Results for crystals that contain ruthenium: mean nearest-neighbour distance and density

For 7 crystals that contain ruthenium, the mean nearest-neighbour distance and density were calculated with MS2 using VASP, and the results are collected in the table below. No calculation was needed for the mean atomic mass, which is obtained from the formula.

```
crystal,structure,mean nearest-neighbour distance (Å),mean atomic mass (u),density (g/cm³)
TaRu,CsCl type,2.7225,141.01,15.07
RuTe2,Pa-3,2.6422,118.76,9.10
RuSi,CsCl type,2.5224,64.58,8.68
Ru11Mo,Pmm2,2.6233,100.64,12.48
AlAgPtRu2,I4mm,2.6102,106.41,12.34
BaSr2Ru3O9,Cmmm,2.1322,50.65,6.77
AgRu,R-3m,2.7076,104.47,11.68
```

There is a general tendency for the mean nearest-neighbour distance to rise with the mean atomic mass: a higher mean atomic mass mostly goes with a larger mean nearest-neighbour distance. Compare RuTe2 with AgRu: RuTe2 has the higher mean atomic mass (118.76 u against 104.47 u) but the smaller mean nearest-neighbour distance (2.6422 Å against 2.7076 Å). At the top of the range for mean nearest-neighbour distance is TaRu, with 2.7225 Å. At the bottom is BaSr2Ru3O9, with 2.1322 Å.